All values in the table are calculated results: the maximum atomic spin moment and maximum gap near the Fermi level of 10 point defects in crystals that contain oxygen, obtained with PBEsol in SIESTA 5.4.2. Before these calculations, the crystal structures had been relaxed with PBE.

```
crystal	crystal structure	defect	max. spin moment of an atom (μB)	max. gap near the Fermi level (eV)
La5YO9	P3m1	La vacancy (site 2 of 5), cell of 44 atoms	0.241	3.9
HfO2	P4_2/nmc	Ta-doped, cell of 24 atoms	0.678	3.8
LuTaO4	C2/c	Ta vacancy, cell of 23 atoms	1.070	3.2
ZrO2	P2_1/c	N-doped, cell of 24 atoms	0.618	2.7
CaGa4O7	C2/c	Ga vacancy (site 1 of 2), cell of 23 atoms	0.780	1.8
ZnSiO3	C2/m	N-doped, cell of 30 atoms	0.706	1.6
Na2HgO2	I4/mmm	Na-on-Hg antisite, cell of 25 atoms	0.377	1.5
SiGeO4	P2_1/c	Bi-doped, cell of 48 atoms	0.201	1.3
MgZnO2	P-4m2	N-doped, cell of 32 atoms	0.637	1.1
SiSn3O8	C2/m	Sn vacancy (site 2 of 2), cell of 35 atoms	0.603	1.0
```

Comparing the maximum gap near the Fermi level with the maximum atomic spin moment does not show a clear pattern for these crystals. The maximum gap near the Fermi level ranges from 1.0 eV for the Sn vacancy in SiSn3O8 up to 3.9 eV for the La vacancy in La5YO9.